Below are formation energy and Young's modulus for 8 crystals of space group R-3m that contain bismuth. All numbers come from our own PET-OMAD-S calculations in UPET 0.3.1.

```
crystal     formation energy (eV/atom)  Young's modulus (GPa)
ScAl2BiN4                       -0.853                  295.2
KBiS2                           -0.837                   60.7
CsBiS2                          -0.823                   57.0
RbBiS2                          -0.819                   58.4
Ca4Cu2PbBi                      -0.399                   53.2
K4CdBi2                         -0.352                   13.4
Bi4Se3                          -0.274                   44.2
Bi3Sb2Te5                       -0.067                   33.8
```

The formation energy is highest for Bi3Sb2Te5 (-0.067 eV/atom) and lowest for ScAl2BiN4 (-0.853 eV/atom). The formation energy and the Young's modulus tend to move in opposite directions: a higher formation energy usually comes with a lower Young's modulus. Not every pair follows the pattern. For RbBiS2 and CsBiS2, the formation energies are -0.819 eV/atom and -0.823 eV/atom, so RbBiS2 has the higher formation energy, yet the Young's moduli are 58.4 GPa and 57.0 GPa, and the Young's modulus of RbBiS2 is the higher one. Averaged over the 3 crystals that contain sulfur, the formation energy is -0.826 eV/atom, against -0.389 eV/atom for the rest.